## Calculated density, Young's modulus and mean nearest-neighbour distance of crystals of space group P4/mmm

The table lists 13 crystals of space group P4/mmm with their density, Young's modulus and mean nearest-neighbour distance, calculated with PET-OMat-S in UPET.

| crystal | density (g/cm³) | Young's modulus (GPa) | mean nearest-neighbour distance (Å) |
|---|---|---|---|
| TaWCN | 15.11 | 321 | 2.18 |
| TaVRh2 | 12.28 | 235 | 2.68 |
| LuGa2Pt | 11.69 | 95 | 2.89 |
| TaRu3Si2 | 10.92 | 243 | 2.56 |
| MnCo3 | 8.43 | 191 | 2.45 |
| Fe9Co5Ni2 | 8.25 | 164 | 2.46 |
| Ni7CuC2 | 7.94 | 175 | 2.01 |
| Mn2CdNi | 7.85 | 113 | 2.62 |
| HgSnTeS | 7.18 | 49 | 2.83 |
| LaVN2 | 6.36 | 184 | 2.34 |
| Sr2CrCuO4 | 5.26 | 163 | 2.17 |
| CsCd4P3 | 5.18 | 37 | 2.82 |
| K3BaSe2I | 2.89 | 20 | 3.38 |

The Young's modulus ranges from 20 GPa for K3BaSe2I to 321 GPa for TaWCN. A higher density tends to go with a higher Young's modulus, though not in every case.

An exception is LuGa2Pt: its density is higher than that of LaVN2 (11.69 g/cm³ against 6.36 g/cm³), yet its Young's modulus is lower (95 GPa against 184 GPa). The density of Sr2CrCuO4 (5.26 g/cm³) is close to that of CsCd4P3 (5.18 g/cm³). Their Young's moduli, 163 GPa and 37 GPa, differ clearly. The 3 crystals that contain tantalum have a mean Young's modulus of 266 GPa, the others one of 119 GPa.